Crystals that contain oxygen and their calculated band gaps

For this numerical experiment the band gaps of 8 crystals that contain oxygen were calculated with AM05, using Quantum ESPRESSO, and the results are collected in the following table. All calculations start from crystal structures that had been relaxed beforehand with PBE. The mean atomic mass is included for comparison. It follows from the formula and is not an outcome of the calculations.

```
crystal    structure  mean atomic mass (u)  band gap (eV)
SrHfO3        I4/mcm                 62.82            4.1
Rb4SnO4          P-1                 58.29            2.2
AuHO2         Pmn2_1                 57.49            0.0
ZrHfO4          P2/c                 55.62            4.1
Zr2HfNbO8      I-42m                 48.49            0.0
ZrHfGe2O8       C2/m                 45.25            1.3
HfSiO4      I4_1/amd                 45.10            5.3
Zr8O13           R-3                 44.66            0.8
```

In the present set, the band gap varies without any clear dependence on the mean atomic mass. Although the mean atomic mass is almost identical for HfSiO4 (45.10 u) and Zr8O13 (44.66 u), their band gap differs markedly, at 5.3 eV against 0.8 eV.